For 11 hydrogen interstitials, the maximum shift of a host atom and density of states near the Fermi level were calculated with rev-vdW-DF2 using VASP, and the values are given below.

<table>
<tr><th>crystal</th><th>crystal structure</th><th>defect</th><th>max. shift of a host atom (Å)</th><th>DOS within 0.4 eV of the Fermi level (states/eV per atom)</th></tr>
<tr><td>TaWSe4</td><td>P-3m1</td><td>H interstitial, cell of 37 atoms</td><td>0.093</td><td>0.4</td></tr>
<tr><td>Ta2PdS6</td><td>C2/m</td><td>H interstitial, cell of 28 atoms</td><td>0.106</td><td>0.2</td></tr>
<tr><td>NbWTe4</td><td>P-6m2</td><td>H interstitial, cell of 25 atoms</td><td>0.110</td><td>0.3</td></tr>
<tr><td>Ni2SbTe2</td><td>P6_3/mmc</td><td>H interstitial, cell of 31 atoms</td><td>0.119</td><td>0.5</td></tr>
<tr><td>CrTe2</td><td>P-3m1</td><td>H interstitial, cell of 28 atoms</td><td>0.134</td><td>0.5</td></tr>
<tr><td>ZrHfTe2S2</td><td>Pm</td><td>H interstitial, cell of 25 atoms</td><td>0.155</td><td>0.3</td></tr>
<tr><td>TiTe2</td><td>CdI2 type</td><td>H interstitial, cell of 28 atoms</td><td>0.318</td><td>0.5</td></tr>
<tr><td>FeRuCl6</td><td>P-31m</td><td>H interstitial, cell of 25 atoms</td><td>0.335</td><td>0.8</td></tr>
<tr><td>Pt2Se3S</td><td>P3m1</td><td>H interstitial, cell of 25 atoms</td><td>0.473</td><td>0.3</td></tr>
<tr><td>GaBSbN</td><td>R3m</td><td>H interstitial, cell of 29 atoms</td><td>0.570</td><td>0.1</td></tr>
<tr><td>FeI2</td><td>CdI2 type</td><td>H interstitial, cell of 25 atoms</td><td>0.754</td><td>0.7</td></tr>
</table>

The largest maximum shift of a host atom in the table is found for the H interstitial in FeI2 (0.754 Å), the smallest for the H interstitial in TaWSe4 (0.093 Å). The values show no evident connection between the maximum shift of a host atom and the density of states near the Fermi level.